### Crystals that contain silicon: minimum direct gaps

The table below lists the calculated minimum direct gaps of 20 crystals that contain silicon, obtained with PBEsol in PySCF. Before these calculations, all structures were relaxed with a different method, PBE. Mean atomic masses need no calculation of this kind, since they follow from the formula.

```
crystal    structure  mean atomic mass (u)  minimum direct gap (eV)
SiO2        P4_2/mnm                    20                    4.883
Si3N4         P6_3/m                    20                    4.292
Si5GeC6         P3m1                    24                    3.222
Si9C             I-4                    26                    1.065
Si3Ge3N8         P-6                    30                    3.152
Si9Ge            I-4                    33                    1.168
HfTiSi2O8      I-4m2                    34                    2.555
Si9Sn            I-4                    37                    1.117
ZrHfSi2O8       Cmm2                    38                    2.760
ZrHfSi2O8      I-4m2                    38                    4.865
Si2Ge          I-4m2                    43                    0.494
Si9Ge5            C2                    44                    0.898
Si5Ge3          C2/c                    45                    0.627
HfSiO4          Cmmm                    45                    1.623
Si9Pb            I-4                    46                    0.976
SiGe            Pmma                    50                    0.344
Si3Sn          P-4m2                    51                    0.518
Hf3Si3N8         P-6                    52                    2.339
Si5Sn3          C2/c                    62                    0.495
RuSi           P2_13                    65                    0.321
```

Of all entries, SiO2 shows the largest minimum direct gap (4.883 eV), while RuSi shows the smallest (0.321 eV). As a rule, though not without exceptions, a higher mean atomic mass goes with a smaller minimum direct gap in this table. Against the tendency, Hf3Si3N8 combines a higher mean atomic mass than Si2Ge (52 u against 43 u) with a minimum direct gap that is larger (2.339 eV against 0.494 eV). ZrHfSi2O8 (Cmm2) and Si9C do not follow the tendency either. Here ZrHfSi2O8 (Cmm2) has the higher mean atomic mass, at 38 u against 26 u for Si9C, while its minimum direct gap is larger, with 2.760 eV against 1.065 eV. Going down a group for a single element gives the series Si9Ge 1.168 eV, Si9Sn 1.117 eV, Si9Pb 0.976 eV, along which the minimum direct gap decreases at every step. Among the crystals, 5 contain oxygen. Their mean minimum direct gap is 3.337 eV, while that of the others is 1.402 eV.